### Calculated maximum instantaneous d-shell moment and maximum lasting d-shell moment for crystals that contain silver

This entry collects maximum instantaneous d-shell moment and maximum lasting d-shell moment of 12 crystals that contain silver. We calculated everything with PBEsol+DMFT, using w2dynamics. The structures used here were relaxed with r2SCAN first. DMFT describes the paramagnet at 600 K.

```
crystal        structure  max. instantaneous moment of a d shell (μB)  max. lasting moment of a d shell (μB)
AgAuPdSn2           P3m1                                        0.677                                   0.01
In3Ni2Ag            Cmmm                                        0.960                                   0.06
Al2Ni2Cu3Ag3          Pm                                        1.025                                   0.40
NbCo2Ag          Heusler                                        1.750                                   0.22
TiAlAg2           P4/mmm                                        1.766                                   0.63
Ti3Ag5              Amm2                                        1.915                                   1.10
CrAg2O2            P-3m1                                        3.050                                   2.89
VAg3              P4/mmm                                        3.164                                   2.83
VAg8              I4/mmm                                        3.655                                   3.53
MnAg3         Cu3Au type                                        3.944                                   3.89
Mn2GaAgTe4         I-42m                                        4.825                                   4.80
Mn2AlAgO4          I-42m                                        4.837                                   4.82
```

Of all crystals in the table, Mn2AlAgO4 has the largest maximum instantaneous d-shell moment (4.837 μB) and AgAuPdSn2 the smallest maximum instantaneous d-shell moment (0.677 μB). In most cases the crystal with the larger maximum lasting d-shell moment also has the larger maximum instantaneous d-shell moment.

Not every pair follows it. For Al2Ni2Cu3Ag3 the maximum lasting d-shell moment is 0.40 μB and for NbCo2Ag it is 0.22 μB, but the maximum instantaneous d-shell moment of Al2Ni2Cu3Ag3 (1.025 μB) is smaller than that of NbCo2Ag (1.750 μB). The 3 crystals that contain manganese have a mean maximum instantaneous d-shell moment of 4.535 μB. For the others the mean is 1.996 μB.